The table lists 13 films that contain magnesium with their density of states near the Fermi level and work function, all calculated with PBEsol in Quantum ESPRESSO 7.5.

```
crystal,crystal structure,film,DOS within 0.2 eV of the Fermi level (states/eV per atom),work function (eV)
Mg3Zn2CuO6(10-10),–,"10 Å, Cu at the surface",0.435,5.9
MgAlB4(100),Immm,9.1 Å,0.193,4.7
MgRh(110),CsCl type,13.1 Å,0.775,4.3
Mg3NiC4(010),Immm,6.5 Å,0.441,4.1
MgAl2Cu(001),–,"7 Å, Al at the surface",0.472,3.9
Mg2MnB6(001),C2/m,18.4 Å,0.319,3.7
Li4MgAg2Pb(110),–,"9 Å, Mg at the surface",0.358,3.7
Y3Mg3InTl2(10-10),–,"13 Å, In at the surface",0.682,3.4
La3Mg(111),Cu3Au type,5.8 Å,1.503,3.2
Li5Mg(11-20),P-6m2,4.6 Å,0.671,3.0
MgTa2CdN4(110),–,"9 Å, Cd at the surface",0.284,2.8
Ba2Mg(101),I4/mcm,11.2 Å,1.558,2.5
CaMgTa2N4(110),–,"9 Å, Ca at the surface",0.334,2.1
```

Knowing the density of states near the Fermi level of a crystal in this set says little about its work function. Of the crystals in the table, Ba2Mg(101) has the highest density of states near the Fermi level, 1.558 states/eV per atom, and MgAlB4(100) the lowest, 0.193 states/eV per atom. With a density of states near the Fermi level of 0.435 states/eV per atom for Mg3Zn2CuO6(10-10) and 0.441 states/eV per atom for Mg3NiC4(010), the two are close in density of states near the Fermi level. Their work functions, 5.9 eV and 4.1 eV, are not.